This table summarises the bulk modulus and elastic constant C33 of 13 crystals that contain zirconium. The values are not measured but were calculated with PET-MAD-S 1.6 in UPET. The column of mean atomic mass is obtained from the formula of each crystal rather than from the calculations.

```
crystal	structure	bulk modulus (GPa)	C33 (GPa)	mean atomic mass (u)
RbKZrF6	P-3m1	29.6	41	36.6
ZrTi2MoN4	R3m	243.6	361	42.4
ZrSiO	P4/nmm	166.3	423	45.1
ZrTiCS	R3m	160.5	313	45.8
Zr2Nb2C3N	R-3m	235.6	383	52.3
ZrNbN2	P4/mmm	228.9	496	53.0
YZrHCl	R3m	65.6	165	54.1
Zr3HfMo2N6	P-3m1	256.4	529	60.7
ZrHfN2	P4/mmm	218.5	507	74.4
ZrVRu	P-62m	146.2	140	81.1
Zr2Zn	I4/mmm	91.6	108	82.6
Zr2GaSb3	P-4m2	83.5	163	102.9
BaZrIn6	P4/mmm	48.7	85	114.7
```

The bulk modulus is highest for Zr3HfMo2N6, at 256.4 GPa, and lowest for RbKZrF6, at 29.6 GPa. The table shows a broad tendency for the bulk modulus to follow the elastic constant C33: where the elastic constant C33 is higher, the bulk modulus is usually higher too. ZrHfN2 departs from this tendency. Its elastic constant C33 is higher than that of ZrTi2MoN4 (507 GPa against 361 GPa), yet its bulk modulus is lower (218.5 GPa against 243.6 GPa).